We ran PBE+D4 calculations in CP2K for 7 crystals of space group P3m1, and the table gives their Debye temperature and volume per atom.

| crystal | elastic Debye temperature (K) | volume per atom (Å³) |
|---|---|---|
| Al2SbAs | 324.18 | 25.96 |
| AlIn2AsP2 | 316.43 | 24.74 |
| GaInN2 | 454.94 | 13.69 |
| Zn3HgSe2S2 | 241.31 | 22.80 |
| AlBBiAs | 331.92 | 21.86 |
| InBPN | 529.63 | 13.83 |
| In3SbP2 | 237.67 | 28.76 |

No crystal here exceeds the Debye temperature of InBPN, which is 529.63 K, and none falls below that of In3SbP2, which is 237.67 K. In most pairs, the crystal with the larger volume per atom has the lower Debye temperature. An exception appears with Al2SbAs (volume per atom 25.96 Å³, Debye temperature 324.18 K) and Zn3HgSe2S2 (volume per atom 22.80 Å³, Debye temperature 241.31 K): the crystal with the larger volume per atom, Al2SbAs, has the higher Debye temperature.